### Table of mean nearest-neighbour distance, layer spacing and minimum direct gap for sheets that contain antimony

The mean nearest-neighbour distance, layer spacing and minimum direct gap in the following table are calculated values. They were obtained with r2SCAN+D3(BJ) in the unnamed code for 17 sheets that contain antimony.

| crystal | form | mean nearest-neighbour distance (Å) | layer spacing (Å) | minimum direct gap (eV) |
|---|---|---|---|---|
| InSbS | 4 layers | 2.62 | 5.61 | 1.5 |
| SbS2 | 2 layers | 2.31 | 5.20 | 1.5 |
| SiSbTe3 | 2 layers | 2.59 | 7.24 | 1.3 |
| SbSe2 | 4 layers | 2.51 | 5.04 | 1.2 |
| BiSbTeSe2 | parallel, Se over Bi | 2.90 | 10.17 | 1.1 |
| InSbSe3 | 2 layers | 2.76 | 9.52 | 1.0 |
| Bi5SbTe9 | 2 layers | 3.07 | 10.49 | 0.8 |
| Bi3SbTe6 | 2 layers | 3.05 | 10.51 | 0.8 |
| Bi4Sb2Te9 | 2 layers | 3.05 | 10.46 | 0.8 |
| Bi3SbTe3Se3 | 2 layers | 2.91 | 10.13 | 0.7 |
| Bi2Sb2Te5Se | 2 layers | 3.02 | 10.38 | 0.7 |
| Bi2Sb4Te9 | 2 layers | 3.03 | 10.44 | 0.7 |
| In2Bi2Sb2Te9 | 2 layers | 2.97 | 10.33 | 0.6 |
| Sb6Te4Se4S | 2 layers | 2.88 | 9.98 | 0.6 |
| ScSbTe2Se | 2 layers | 2.85 | 10.03 | 0.5 |
| InSbTe2Se | 2 layers | 2.92 | 10.00 | 0.5 |
| Sb4Te3Se2S | 3 layers | 2.88 | 9.99 | 0.4 |

With 10.51 Å, the layer spacing of Bi3SbTe6 is the largest in this table. The layer spacing of SbSe2, 5.04 Å, is the smallest. Crystals with a larger mean nearest-neighbour distance tend to have a larger layer spacing as well. Not every pair fits. Take InSbTe2Se (mean nearest-neighbour distance 2.92 Å, layer spacing 10.00 Å) and BiSbTeSe2 (mean nearest-neighbour distance 2.90 Å, layer spacing 10.17 Å): InSbTe2Se has the larger mean nearest-neighbour distance, yet its layer spacing is smaller.